### Calculated minimum direct gaps of crystals that contain sulfur

For this exercise I calculated the minimum direct gaps of 10 crystals that contain sulfur with G0W0@PBE, running VASP, and collected the results in the table below. The crystal structures come from an earlier relaxation with PBEsol. The mean atomic mass column is taken from the formula, not from the calculations.

```
crystal      structure  mean atomic mass (u)  minimum direct gap (eV)
NaNbS2        P6_3/mmc                  45.0                      1.9
NaS           P6_3/mmc                  27.5                      3.0
NaSbS2            R-3m                  52.2                      1.8
HfTiSe2S2           C2                  74.7                      3.0
ZnHgS2           P-4m2                  82.5                      1.1
Ba2S3           I4_1md                  74.2                      3.0
La2TeS2         I4/mmm                  93.9                      1.9
MgCdHgS3          P3m1                  72.2                      1.3
GeSnSeS3            P1                  61.1                      2.9
Cs2Pt3Se2S2       Fmm2                 119.2                      2.4
```

Among these crystals, knowing the minimum direct gap tells me little about the mean atomic mass. I split the table into the 3 crystals that contain selenium and the remaining ones. Their mean minimum direct gaps are 2.8 eV and 2.0 eV.